**A survey of point defects in crystals that contain silicon by calculated outward shift of the neighbours and density of states near the Fermi level**

The table below collects the calculated outward shift of the neighbours and density of states near the Fermi level of 13 point defects in crystals that contain silicon, obtained with PBEsol in the unnamed plane-wave code.

```
crystal	crystal structure	defect	mean outward shift of neighbours (Å)	DOS within 0.4 eV of the Fermi level (states/eV per atom)
Co2NiSi6	I4/mmm	Co vacancy, cell of 35 atoms	-0.053	0.2
Si2Ge3Sn	P3m1	Sn vacancy, cell of 23 atoms	-0.417	0.3
Zr2PtIr3Si4	P-4m2	Pt-on-Ir antisite (5-fold site), cell of 30 atoms	0.017	0.4
ZrReSi	P-62m	Re vacancy, cell of 26 atoms	-0.020	0.4
LaFeSi	P4/nmm	Fe vacancy, cell of 23 atoms	-0.128	0.9
HfTiSiGe	Pm	Ge vacancy (next to 3 Hf, 2 Si and 4 Ti), cell of 31 atoms	-0.047	0.5
Pt2Si	P31m	Pt-on-Si antisite (site 2 of 2), cell of 27 atoms	0.109	0.4
Sc2AlSi2	P4/mbm	Si-on-Sc antisite, cell of 30 atoms	-0.010	0.4
ZrTiSi4	F222	Si vacancy (next to 9 Si, 2 Ti and 3 Zr), cell of 35 atoms	-0.010	0.4
NiRuSi	Pm	Si vacancy (site 2 of 4), cell of 23 atoms	-0.032	0.8
VCo4Ni3Si4	Pm	Si-on-Ni antisite (site 3 of 3), cell of 24 atoms	0.004	0.8
SiGeSn2	P3m1	Si-on-Sn antisite (next to 3 Ge and 1 Si), cell of 32 atoms	-0.165	0.2
ZrCo2Si2	I4/mmm	Co-on-Si antisite, cell of 25 atoms	-0.039	0.6
```

No clear connection between the density of states near the Fermi level and the outward shift of the neighbours appears in these data. Splitting the table, the 3 crystals that contain germanium average −0.210 Å in outward shift of the neighbours, and the rest −0.016 Å. Between the Sn vacancy in Si2Ge3Sn and the Pt-on-Si antisite in Pt2Si lies the full spread in outward shift of the neighbours, from −0.417 Å to 0.109 Å.